### Calculated values of minimum direct gap and refractive index for crystals that contain nitrogen

The table lists 10 crystals that contain nitrogen together with their minimum direct gap and refractive index, calculated with LDA in Quantum ESPRESSO. All calculations use structures relaxed beforehand with PBEsol.

```
crystal  structure  minimum direct gap (eV)  long-wavelength refractive index
AlBN2       Pmc2_1                    4.625                             2.188
ScAl5N6       C2/m                    3.128                             2.463
ZnBe2N2      P-3m1                    3.680                             2.449
ScB3N4        P3m1                    1.815                             2.675
ScAl3N4       P3m1                    2.947                             2.303
AlN      rock salt                    5.757                             2.247
AlBN2          R3m                    3.872                             2.196
Li3N        P6/mmm                    1.414                             2.401
BN        wurtzite                    8.235                             2.143
Sc3AlN4      P-43m                    2.447                             2.521
```

The refractive index ranges from 2.143 for BN to 2.675 for ScB3N4. The minimum direct gap and the refractive index tend to move in opposite directions across the table. Of ScAl5N6 and Li3N, it is ScAl5N6 that has the larger minimum direct gap (3.128 eV, against 1.414 eV for Li3N). Its refractive index, however, is higher: 2.463 against 2.401.